# Energy above the bulk and mean nearest-neighbour distance in a set of single layers that contain sulfur

For 9 single layers that contain sulfur, I calculated energy above the bulk and mean nearest-neighbour distance with PBE+D3(BJ) in VASP, and the table collects them.

| crystal | energy above the bulk (J/m²) | mean nearest-neighbour distance (Å) |
|---|---|---|
| VFeTe2S2 | 0.698 | 2.39 |
| ZnIn2S4 | 0.573 | 2.43 |
| PtSiTeSe2S | 0.498 | 2.43 |
| WMoTeS3 | 0.578 | 2.45 |
| ZrVSe2S2 | 0.522 | 2.46 |
| W2Mo2Te3S5 | 0.476 | 2.48 |
| Pt2SnSe5S | 0.491 | 2.50 |
| GaIn2Se2S | 0.296 | 2.53 |
| In2SeS | 0.297 | 2.60 |

By and large, the energy above the bulk is lower for crystals whose mean nearest-neighbour distance is larger. Compare WMoTeS3 with PtSiTeSe2S: WMoTeS3 has the larger mean nearest-neighbour distance, 2.45 Å against 2.43 Å, while its energy above the bulk of 0.578 J/m² is higher than the 0.498 J/m² of PtSiTeSe2S. The highest energy above the bulk in the table belongs to VFeTe2S2 at 0.698 J/m², and the lowest to GaIn2Se2S at 0.296 J/m².